### Crystals that contain iridium compared by formation energy and density of states near the Fermi level

We ran TM calculations in VASP for 12 crystals that contain iridium, and the table gives their formation energy and density of states near the Fermi level.

| crystal | formation energy (eV/atom) | DOS within 0.2 eV of the Fermi level (states/eV per atom) |
|---|---|---|
| IrS2 (rutile) | -0.2028 | 0.9 |
| Fe2IrSn (F-43m) | -0.1034 | 0.5 |
| AlIrWMo (Pmmm) | -0.2455 | 0.5 |
| IrO2 (rutile) | -0.8172 | 0.5 |
| RhIrWMo (Pmmm) | -0.2341 | 0.5 |
| RhIr (R-3m) | -0.0154 | 1.1 |
| NbCo2Ir (Heusler) | -0.0619 | 1.6 |
| TaIr3 (Cu3Au type) | -0.6835 | 0.3 |
| IrRuWMo (Pmmm) | -0.1258 | 0.8 |
| PtIrWMo (Pmmm) | -0.2662 | 0.6 |
| PtIr (R-3m) | 0.0885 | 1.3 |
| IrSe2 (rutile) | -0.0189 | 1.1 |

- For the density of states near the Fermi level, the two ends of the table are TaIr3 at 0.3 states/eV per atom and NbCo2Ir at 1.6 states/eV per atom.
- Crystals with a higher density of states near the Fermi level mostly have a higher formation energy as well.
- Compare PtIrWMo with Fe2IrSn. With 0.6 states/eV per atom, PtIrWMo has a higher density of states near the Fermi level than Fe2IrSn (0.5 states/eV per atom), and still its formation energy of -0.2662 eV/atom is lower than that of Fe2IrSn, which is -0.1034 eV/atom.
- Replacing one element by its heavier group neighbours, as in IrO2 0.5 states/eV per atom, IrS2 0.9 states/eV per atom, IrSe2 1.1 states/eV per atom, increases the density of states near the Fermi level each time.